The table below gives the minimum optical phonon frequency and volume per atom for 10 crystals of space group Pmm2. All values were obtained from PBE calculations carried out in VASP 6.6.1.

```
crystal,min. optical phonon at Γ (cm⁻¹),volume per atom (Å³)
TaNbN2,202.46,10.940
Nb2CN,182.10,11.231
ScAl3N4,182.51,11.585
NiIrW2,89.15,14.401
ZrTiSi2,49.35,16.387
TaSiSnC,74.79,17.063
Ba2TaBiO6,-29.91,18.275
Ge2SeS,-97.41,22.304
Al2InP3,58.50,22.529
Sr2Li2AsP,69.37,23.535
```

- The minimum optical phonon frequency and the volume per atom are inversely correlated: where the minimum optical phonon frequency is higher, the volume per atom is usually smaller.
- This trend is not without exceptions. Sr2Li2AsP has a higher minimum optical phonon frequency than Ba2TaBiO6 (69.37 cm⁻¹ against -29.91 cm⁻¹), yet its volume per atom is larger (23.535 Å³ against 18.275 Å³).
- Separating the 3 crystals that contain nitrogen from the rest gives mean values of the minimum optical phonon frequency of 189.02 cm⁻¹ and 30.55 cm⁻¹, respectively.
- The highest minimum optical phonon frequency in the table belongs to TaNbN2 (202.46 cm⁻¹) and the lowest minimum optical phonon frequency to Ge2SeS (-97.41 cm⁻¹).

With PBE, volumes typically come out slightly larger than measured, so that densities are slightly underestimated. As is customary, the table gives imaginary phonon frequencies with a negative sign, and each of them signals that the structure in this form is unstable.